The table below gives the change in volume per atom and distance to the site's neighbours of 10 point defects in crystals that contain calcium, as calculated with PET-OMat-S in UPET 0.3.1.

| crystal | crystal structure | defect | change in volume (%) | mean distance to neighbours (Å) |
|---|---|---|---|---|
| CaMnF4 | I4/mcm | Ba-doped, cell of 24 atoms | 9.621 | 2.66 |
| CaCu2Si2 | I4/mmm | 25% Ge | 2.073 | 2.47 |
| Ca2CdHgS4 | P3m1 | 6.25% P | 0.395 | 2.64 |
| CaF2 | fluorite | O-doped, cell of 24 atoms | 0.379 | 2.41 |
| Ca2AsCl | P3m1 | Ag-doped, +1.5% biaxial strain in the (0001) plane, cell of 36 atoms | 0.255 | 2.87 |
| SrCaAsI | Pmm2 | 25% Ag, +1% biaxial strain in the (001) plane | -0.200 | 2.49 |
| CaCu2O3 | Pmmn | 8.33% H | -0.491 | 1.63 |
| Ca3BiN | Pm-3m | 25% Sn | -0.625 | 3.44 |
| CaIn2Si2 | P4mm | 8.33% Mg | -0.756 | 3.04 |
| CaSO4 | Cmcm | 16.7% Y | -1.000 | 2.43 |

No clear tendency is found when the change in volume per atom is compared with the distance to the site's neighbours in this set. The change in volume per atom is largest for Ba-doped CaMnF4 (9.621 %) and smallest for CaSO4 with 16.7% Y (-1.000 %). A clear difference in change in volume per atom (9.621 % against 0.395 %) is found between Ba-doped CaMnF4 and Ca2CdHgS4 with 6.25% P, even though their distances to the site's neighbours (2.66 Å and 2.64 Å) are close.